This table covers 8 crystals that contain silicon. It shows densities. These were computed with PET-MAD-S 1.6, using UPET 0.3.1. The mean atomic mass is not a calculated result. It follows from the formula. Calculations of this kind leave one question open: can all these crystals be made? Some exist only on paper.

| crystal | structure | density (g/cm³) | mean atomic mass (u) |
|---|---|---|---|
| MgZnSiSnN4 | I-4 | 5.071 | 36.56 |
| TiCo2Mo2Si3 | Cmcm | 7.020 | 55.24 |
| MgHfSi2O7 | C2 | 4.907 | 33.72 |
| Si3Ge3N8 | Pm | 4.345 | 29.59 |
| Ti2Ta2Si3Ge | Pm | 8.113 | 76.81 |
| ZrSi2O6 | C222 | 2.639 | 27.04 |
| NbW2Si6 | C2/m | 8.475 | 69.90 |
| Sr2Si | antifluorite | 3.072 | 67.78 |

Sort the crystals by density. The mean atomic mass then mostly rises along the list. So a higher density tends to go with a higher mean atomic mass. MgZnSiSnN4 and Sr2Si are one exception. The density of MgZnSiSnN4 is higher (5.071 g/cm³ against 3.072 g/cm³). But its mean atomic mass is lower (36.56 u against 67.78 u). Sr2Si has the heavier atoms, yet it is the less dense of the two. Its atoms simply need more room, with 36.640 Å³ each against 11.974 Å³ in MgZnSiSnN4. Since density is mean atomic mass over volume per atom, nothing else is needed to explain it. NbW2Si6 has the highest density, at 8.475 g/cm³. ZrSi2O6 has the lowest, at 2.639 g/cm³.